Calculated formation energy, volume per atom and density for crystals that contain boron

The formation energy, volume per atom and density shown here for 14 crystals that contain boron were obtained by calculation, with r2SCAN as the method and the unnamed code as the program. The column for mean atomic mass is determined by the formula alone, not by the calculations.

\begin{tabular}{lrrrrr}
\hline
crystal & structure & formation energy (eV/atom) & volume per atom (Å³) & mean atomic mass (u) & density (g/cm³) \\
\hline
Ta4BC & P4/mcc & -0.4031 & 13.236 & 124 & 15.6 \\
AuBSe2 & P3m1 & 0.2176 & 20.265 & 91 & 7.5 \\
WMoB8 & Pmmn & -0.1482 & 8.516 & 37 & 7.1 \\
Fe6Si2B & P-62m & -0.2671 & 10.707 & 45 & 6.9 \\
TlBAsP & R3m & 0.3072 & 20.134 & 80 & 6.6 \\
BSbN2 & R3m & 0.3754 & 10.647 & 40 & 6.3 \\
In2B2SbAsN2 & R3m & -0.0590 & 16.136 & 59 & 6.1 \\
Ga4B3Sb7 & R3m & 0.1699 & 24.105 & 83 & 5.7 \\
Ti6GaSiB & P-6 & -0.6002 & 14.919 & 44 & 4.9 \\
Al3InBAs5 & R3m & -0.3005 & 22.192 & 58 & 4.3 \\
AlB5As2P4 & P3m1 & -0.1575 & 13.673 & 30 & 3.6 \\
InB5P6 & Cm & -0.1523 & 13.749 & 30 & 3.6 \\
MgAl3B8 & C2/m & -0.1147 & 8.594 & 16 & 3.1 \\
AlBP2 & P3m1 & -0.2887 & 16.007 & 25 & 2.6 \\
\hline
\end{tabular}

The formation energy spans from −0.6002 eV/atom for Ti6GaSiB up to 0.3754 eV/atom for BSbN2. The density and the formation energy do not appear to be connected in any evident way here. Grouping by whether they contain antimony, we find a mean formation energy of 0.1621 eV/atom for the 3 that do and −0.1734 eV/atom for those that do not.